The volume per atom and minimum direct gap in the following table are calculated values. They were obtained with PBE+D3(BJ) in GPAW 26.7.0 for 8 crystals that contain fluorine.

| crystal | structure | volume per atom (Å³) | minimum direct gap (eV) |
|---|---|---|---|
| BaF2 | fluorite | 20.167 | 6.8 |
| SrF2 | fluorite | 16.448 | 7.0 |
| YF3 | Immm | 14.851 | 7.2 |
| Na4SrTe2F2 | P4/mmm | 29.473 | 0.8 |
| ZrF4 | Ccce | 12.383 | 5.7 |
| BaAuTeF | P4/nmm | 23.980 | 0.7 |
| BaSnF4 | P4/nmm | 17.505 | 3.5 |
| Br2Cl3F3 | Cm | 22.003 | 1.5 |

With 7.2 eV, the minimum direct gap of YF3 is the largest in this table. The minimum direct gap of BaAuTeF, 0.7 eV, is the smallest. As a tendency, a crystal with a larger minimum direct gap has a smaller volume per atom. One exception is SrF2, whose minimum direct gap of 7.0 eV is larger than the 5.7 eV of ZrF4, whilst its volume per atom, 16.448 Å³, is larger than 12.383 Å³.